**Outward shift of the neighbours, maximum atomic spin moment and maximum shift of a host atom in point defects in crystals that contain manganese**

The table below lists the outward shift of the neighbours, maximum atomic spin moment and maximum shift of a host atom of 11 point defects in crystals that contain manganese, all calculated with r2SCAN+rVV10 in the unnamed plane-wave code.

```
crystal   crystal structure                                      defect  mean outward shift of neighbours (Å)  max. spin moment of an atom (μB)  max. shift of a host atom (Å)
TiMnSe3                  Cm                Ti vacancy, cell of 29 atoms                                   0.0                             3.961                            0.6
MnNiHO3              Cmc2_1                Ni vacancy, cell of 23 atoms                                   0.1                             3.273                            0.5
Mn2O3                  Ia-3  Mn vacancy (site 1 of 2), cell of 39 atoms                                   0.3                             3.465                            0.4
MgMnTeO6               P312                 O vacancy, cell of 26 atoms                                   0.1                             2.788                            0.2
Mn2Ga2S5              P-3m1                Ga vacancy, cell of 35 atoms                                  −0.1                             4.412                            0.2
MnF2               P4_2/mnm                 F vacancy, cell of 23 atoms                                  −0.1                             4.267                            0.2
Na6MnCl8              Fm-3m                Na vacancy, cell of 29 atoms                                   0.1                             4.050                            0.2
Y2Mn2O7               Fd-3m                Mn vacancy, cell of 43 atoms                                   0.1                             2.541                            0.2
MnO                    R-3m                 O vacancy, cell of 27 atoms                                  −0.1                             4.159                            0.1
MnZnNi6              P4/mmm  Ni vacancy (site 1 of 2), cell of 31 atoms                                   0.0                             3.629                            0.1
MnNiF6                  R-3         Mn-on-Ni antisite, cell of 32 atoms                                   0.0                             3.952                            0.0
```

On the whole, the outward shift of the neighbours and the maximum atomic spin moment move in opposite directions: where the outward shift of the neighbours is larger, the maximum atomic spin moment is usually smaller. One exception is the Na vacancy in Na6MnCl8. Its outward shift of the neighbours of 0.1 Å is larger than the 0.0 Å of the Ni vacancy in MnZnNi6, but its maximum atomic spin moment, at 4.050 μB, is larger than that of the Ni vacancy in MnZnNi6, at 3.629 μB. Another case of this kind involves the Mn vacancy in Mn2O3 and the Mn vacancy in Y2Mn2O7. With a larger outward shift of the neighbours of 0.3 Å against 0.1 Å for the Mn vacancy in Y2Mn2O7, the Mn vacancy in Mn2O3 might be expected to follow the tendency, yet its maximum atomic spin moment of 3.465 μB is larger than the 2.541 μB found for the Mn vacancy in Y2Mn2O7. Of all the crystals in the table, the Ga vacancy in Mn2Ga2S5 has the largest maximum atomic spin moment, at 4.412 μB, and the Mn vacancy in Y2Mn2O7 has the smallest, at 2.541 μB.